# Crystals of space group I-4m2 that contain phosphorus: minimum direct gap and volume per atom

Using PBEsol+D3(BJ) in SIESTA, we calculated the minimum direct gap and volume per atom of 6 crystals of space group I-4m2 that contain phosphorus, and the results are listed below. The column for mean atomic mass is taken from the formula of each crystal, not from the calculations.

```
crystal     minimum direct gap (eV)  volume per atom (Å³)  mean atomic mass (u)
Al3Ga2P5                      1.503                 20.17                 37.53
Ga5As2P3                      1.295                 20.94                 59.14
Al5As2P3                      1.398                 21.17                 37.77
Al4GaAs3P2                    1.456                 21.67                 46.44
AlGa2As2P                     1.488                 21.69                 57.87
In5As2P3                      0.345                 26.21                 81.69
```

Of all entries, In5As2P3 has the largest volume per atom at 26.21 Å³, and Al3Ga2P5 has the smallest volume per atom at 20.17 Å³. In most cases, the crystals with a larger volume per atom also show a higher mean atomic mass. Exceptions exist. Take Al4GaAs3P2: its volume per atom, 21.67 Å³, is larger than that of Ga5As2P3, 20.94 Å³. Yet its mean atomic mass, 46.44 u, is lower than that of Ga5As2P3, 59.14 u.